## Crystals that contain oxygen: calculated refractive index, maximum zone-centre phonon frequency without LO shift, effective electron mass and effective hole mass

Gathered in the table are 15 crystals that contain oxygen, together with their refractive index, maximum zone-centre phonon frequency without LO shift, effective electron mass and effective hole mass as calculated with VASP 6.6.1 using PBEsol.

<table>
<tr><th>crystal</th><th>structure</th><th>long-wavelength refractive index</th><th>max. phonon at Γ, no LO shift (cm⁻¹)</th><th>electron mass (mₑ)</th><th>hole mass (mₑ)</th></tr>
<tr><td>Mg5ZnO6</td><td>P31m</td><td>1.8</td><td>554</td><td>0.32</td><td>1.2</td></tr>
<tr><td>Ca2MgO3</td><td>P-3m1</td><td>1.9</td><td>557</td><td>0.66</td><td>0.9</td></tr>
<tr><td>MgZnO2</td><td>Pm</td><td>2.0</td><td>595</td><td>0.26</td><td>0.9</td></tr>
<tr><td>La2LuScO6</td><td>P-6m2</td><td>2.1</td><td>645</td><td>1.00</td><td>2.2</td></tr>
<tr><td>HfTiO4</td><td>I-4m2</td><td>2.3</td><td>684</td><td>0.76</td><td>2.5</td></tr>
<tr><td>GaBiSO6</td><td>P312</td><td>2.3</td><td>730</td><td>0.71</td><td>0.6</td></tr>
<tr><td>CaLaAlO4</td><td>I4mm</td><td>2.1</td><td>730</td><td>0.63</td><td>1.4</td></tr>
<tr><td>NbBiO4</td><td>P2/c</td><td>2.6</td><td>731</td><td>1.05</td><td>0.9</td></tr>
<tr><td>Na2GeO3</td><td>Cmc2_1</td><td>1.7</td><td>774</td><td>0.42</td><td>3.3</td></tr>
<tr><td>BaSrZrTiO6</td><td>Pmm2</td><td>2.4</td><td>777</td><td>0.61</td><td>1.3</td></tr>
<tr><td>Sr2HfSnO6</td><td>C2/m</td><td>2.1</td><td>785</td><td>0.38</td><td>2.0</td></tr>
<tr><td>GeO2</td><td>I4_1/amd</td><td>2.0</td><td>797</td><td>0.27</td><td>2.3</td></tr>
<tr><td>YScAl2O6</td><td>P-3m1</td><td>2.0</td><td>814</td><td>0.42</td><td>1.1</td></tr>
<tr><td>NbAlO4</td><td>P2_12_12</td><td>2.4</td><td>821</td><td>1.22</td><td>1.5</td></tr>
<tr><td>YV2GaO8</td><td>I-4</td><td>2.5</td><td>831</td><td>3.05</td><td>1.7</td></tr>
</table>

On the whole, the refractive index and the effective electron mass rise together: where the refractive index is higher, the effective electron mass is usually larger too. One departure from the trend concerns Sr2HfSnO6 and Ca2MgO3. Although the refractive index of Sr2HfSnO6 is higher, at 2.1 compared with 1.9, its effective electron mass is smaller, 0.38 mₑ against 0.66 mₑ. The refractive index spans the range from 1.7 for Na2GeO3 to 2.6 for NbBiO4. The 3 crystals that contain magnesium have a mean refractive index of 1.9, compared with 2.2 for the remainder. Some of the crystals considered here exist only on paper, and calculations of this kind do not reveal whether all of them can be made.